Below are 12 crystals that contain silicon with their formation energy and effective hole mass, each calculated in VASP using r2SCAN+rVV10.

<table>
<tr><th>crystal</th><th>structure</th><th>formation energy (eV/atom)</th><th>hole mass (mₑ)</th></tr>
<tr><td>ZrSiO4</td><td>I-4m2</td><td>−3.1740</td><td>4.401</td></tr>
<tr><td>HfSi2GeO8</td><td>Pmm2</td><td>−2.5823</td><td>2.797</td></tr>
<tr><td>HfSi4GeN8</td><td>R3m</td><td>−1.0122</td><td>0.643</td></tr>
<tr><td>Al2Si2TeS</td><td>P2/m</td><td>−0.4979</td><td>0.427</td></tr>
<tr><td>TiSiC2</td><td>P3m1</td><td>−0.2429</td><td>0.383</td></tr>
<tr><td>TiSiC2</td><td>P-4m2</td><td>−0.1835</td><td>1.224</td></tr>
<tr><td>ZrSiC2</td><td>P6_3mc</td><td>−0.1001</td><td>0.906</td></tr>
<tr><td>GeSiC2</td><td>P-4m2</td><td>−0.0254</td><td>0.400</td></tr>
<tr><td>SiGe</td><td>zinc blende</td><td>0.0153</td><td>0.157</td></tr>
<tr><td>Si11Sn</td><td>C2</td><td>0.0435</td><td>0.211</td></tr>
<tr><td>Si11C</td><td>C2</td><td>0.0725</td><td>0.246</td></tr>
<tr><td>SiPbC2</td><td>P-4m2</td><td>0.6817</td><td>0.248</td></tr>
</table>

A higher formation energy mostly comes with a smaller effective hole mass. Not every pair follows the rule. The formation energy of SiPbC2 is higher than that of SiGe, 0.6817 eV/atom against 0.0153 eV/atom, yet its effective hole mass, 0.248 mₑ, is larger than that of SiGe, 0.157 mₑ. The largest effective hole mass belongs to ZrSiO4 (4.401 mₑ), the smallest to SiGe (0.157 mₑ).